### Crystals that contain nitrogen with their calculated formation energy, density, maximum zone-centre phonon frequency without LO shift and minimum direct gap

The table lists the formation energy, density, maximum zone-centre phonon frequency without LO shift and minimum direct gap of 7 crystals that contain nitrogen. All values were calculated with r2SCAN in VASP.

```
crystal    structure  formation energy (eV/atom)  density (g/cm³)  max. phonon at Γ, no LO shift (cm⁻¹)  minimum direct gap (eV)
Cu3N       ReO3 type                        0.22             6.22                                675.02                     0.85
Sn3N4          I-43d                        0.19             6.58                                727.87                     0.56
AlGaIn2N4      P-4m2                       -0.58             6.06                                698.98                     1.08
HfCdN2      I4_1/amd                       -0.97            10.43                                542.47                     2.10
Sc2GaInN4       C2/m                       -1.09             6.08                                640.98                     2.24
YSc4N5          I4/m                       -2.13             4.63                                576.34                     1.02
MgScNO        P4/mmm                       -2.54             3.89                                558.01                     1.27
```

The maximum zone-centre phonon frequency without LO shift ranges from 542.47 cm⁻¹ for HfCdN2 to 727.87 cm⁻¹ for Sn3N4. Crystals with a higher maximum zone-centre phonon frequency without LO shift tend to have a higher formation energy as well. YSc4N5 and HfCdN2 go against this. Although YSc4N5 has the higher maximum zone-centre phonon frequency without LO shift of the two (576.34 cm⁻¹ and 542.47 cm⁻¹), its formation energy of -2.13 eV/atom is lower than the -0.97 eV/atom of HfCdN2. The mean maximum zone-centre phonon frequency without LO shift is 591.78 cm⁻¹ for the 3 crystals that contain scandium and 661.09 cm⁻¹ for all others.